## Volume per atom and c-axis product of resistivity and mean free path in a set of crystals of two elements

The table lists the volume per atom and c-axis product of resistivity and mean free path of 8 crystals of two elements, calculated with LAK in VASP.

```
crystal  structure  volume per atom (Å³)  c-axis product of resistivity and mean free path (×10⁻¹⁶ Ω m²)
WC         WC type                 10.52                                                           36.84
MoC        WC type                 10.59                                                           22.46
TiAl        P4/mmm                 16.45                                                           10.83
TiH2        I4/mmm                  7.29                                                           15.73
IrRu       WC type                 14.33                                                            4.82
PtRu       WC type                 15.06                                                            5.51
LiBi        P4/mmm                 25.65                                                           16.16
LiAs        P4/mmm                 16.38                                                           30.19
```

The c-axis product of resistivity and mean free path of WC, 36.84 ×10⁻¹⁶ Ω m², is the largest value in the table, and that of IrRu, 4.82 ×10⁻¹⁶ Ω m², is the smallest. Comparing the c-axis product of resistivity and mean free path with the volume per atom across the table reveals no clear pattern.